The table collects calculated Young's modulus, formation energy and Poisson's ratio for 19 crystals that contain tungsten. The method was SevenNet-0, and the program SevenNet 0.13.0.

\begin{tabular}{lrrrr}
\hline
crystal & structure & Young's modulus (GPa) & formation energy (eV/atom) & Poisson's ratio \\
\hline
Ta3W2N5 & P-6m2 & 320.75 & -0.664 & 0.337 \\
NbW2CN2 & Cm & 319.49 & -0.355 & 0.339 \\
Hf2TiWC4 & C2/m & 297.98 & -0.745 & 0.306 \\
TiWN & P3m1 & 279.35 & -0.920 & 0.336 \\
TiWC2 & P4/mmm & 255.13 & -0.554 & 0.376 \\
CrWMo2N4 & P-3m1 & 231.42 & -0.422 & 0.377 \\
HfW2MoN2 & P4mm & 223.19 & -0.580 & 0.364 \\
NiPt2W & P4/mmm & 211.71 & -0.255 & 0.363 \\
TaCo6W & P4/mmm & 199.76 & -0.136 & 0.369 \\
HfWN & P31m & 194.61 & -0.769 & 0.375 \\
Ta2Nb2WMoP6 & Amm2 & 187.15 & -0.806 & 0.341 \\
VW3Si8 & Immm & 184.09 & -0.422 & 0.356 \\
W2MoSi6 & Fmmm & 170.79 & -0.466 & 0.368 \\
CoW & R-3m & 158.51 & 0.081 & 0.418 \\
Nb3W3C2N4 & Cm & 144.79 & -0.409 & 0.387 \\
VWSi2 & Pmc2\_1 & 127.25 & -0.369 & 0.391 \\
NbW3 & P2/m & 116.19 & -0.145 & 0.431 \\
Ta3WMo2 & Amm2 & 99.04 & -0.199 & 0.428 \\
CoNiW2 & Pmmm & 97.84 & -0.008 & 0.436 \\
\hline
\end{tabular}

- The formation energy ranges from -0.920 eV/atom for TiWN to 0.081 eV/atom for CoW.
- On the whole, the Poisson's ratio is higher where the formation energy is higher, though the tendency is not without exceptions.
- Not every pair fits, however. For NbW2CN2 and HfWN the formation energy is -0.355 eV/atom and -0.769 eV/atom, and the Poisson's ratio is 0.339 and 0.375, so the higher formation energy here goes with the lower Poisson's ratio.
- If we separate the 3 crystals that contain cobalt from the rest, we find a mean formation energy of -0.021 eV/atom for them and of -0.505 eV/atom for the others.